This table holds outward shift of the neighbours and gap between filled and empty levels of 12 point defects in crystals that contain sulfur, all worked out by calculation in GPAW with PBEsol.

| crystal | crystal structure | defect | mean outward shift of neighbours (Å) | gap between filled and empty levels (eV) |
|---|---|---|---|---|
| Zn3BeSeS3 | R3m | Zn-on-Be antisite, cell of 32 atoms | 0.134 | 1.80 |
| Mo3Se2S4 | – | S-on-Se antisite (site 2 of 2), sheet, cell of 27 atoms | -0.007 | 1.70 |
| NaS | P6_3/mmc | S vacancy, cell of 31 atoms | -0.329 | 1.36 |
| Mo4Se7S | – | Se vacancy (site 1 of 3), sheet, cell of 35 atoms | -0.021 | 1.09 |
| ZnCdSeS | R3m | Cd-on-Zn antisite, cell of 28 atoms | 0.153 | 1.05 |
| W2MoS6 | – | S-on-Mo antisite, sheet, cell of 36 atoms | 0.048 | 0.49 |
| Zn7HgTe2S6 | P3m1 | Te-on-S antisite (site 2 of 6), cell of 48 atoms | 0.213 | 0.17 |
| CdPb4Te4S | R3m | Te-on-Pb antisite (site 2 of 4), cell of 30 atoms | -0.030 | 0.17 |
| W3SeS5 | – | W vacancy (next to 5 S and 1 Se), sheet, cell of 26 atoms | -0.021 | 0.05 |
| TiSeS | – | S-on-Se antisite, sheet, cell of 36 atoms | -0.027 | 0.00 |
| TiCdSb2S6 | R3 | Sb vacancy (site 1 of 2), cell of 29 atoms | -0.043 | 0.00 |
| Li2S | I4/mmm | Li vacancy, −1% biaxial strain in the (001) plane, cell of 47 atoms | 0.114 | 0.00 |

The smallest outward shift of the neighbours is that of the S vacancy in NaS, -0.329 Å. The largest is that of the Te-on-S antisite in Zn7HgTe2S6, 0.213 Å. In this set, the outward shift of the neighbours does not follow the gap between filled and empty levels in any clear way. Among the crystals, the 3 that contain zinc average 0.167 Å in outward shift of the neighbours. The others average -0.035 Å.